## Computed mean nearest-neighbour distance, band gap and effective hole mass for a set of crystals of space group C2

The table lists the mean nearest-neighbour distance, band gap and effective hole mass of 11 crystals of space group C2, calculated with PBE in VASP.

| crystal | mean nearest-neighbour distance (Å) | band gap (eV) | hole mass (mₑ) |
|---|---|---|---|
| YScTa2O8 | 1.968 | 3.78 | 2.1 |
| V2ZnO6 | 1.753 | 2.44 | 2.2 |
| AlGaIn2Te2S2 | 2.605 | 0.49 | 0.4 |
| Y2Sc4AlGa3In2N12 | 2.162 | 1.79 | 0.5 |
| InB3O6 | 1.454 | 3.23 | 2.7 |
| Cs2BiSbO4 | 2.291 | 2.27 | 3.4 |
| CdSi2SnO7 | 1.733 | 2.61 | 1.9 |
| Al5Sb2AsP2 | 2.463 | 1.28 | 0.3 |
| RbK3Pd6Te8 | 2.910 | 0.39 | 0.7 |
| Li4AlGa2InO8 | 1.879 | 2.79 | 1.8 |
| Al7InAs2P6 | 2.410 | 1.59 | 0.3 |

The largest mean nearest-neighbour distance in the table belongs to RbK3Pd6Te8 (2.910 Å), the smallest to InB3O6 (1.454 Å). Crystals with a larger band gap tend to have a smaller mean nearest-neighbour distance. The trend does not hold for YScTa2O8 against CdSi2SnO7. Although YScTa2O8 has a larger band gap, 3.78 eV compared with 2.61 eV, its mean nearest-neighbour distance of 1.968 Å is larger than the 1.733 Å of CdSi2SnO7.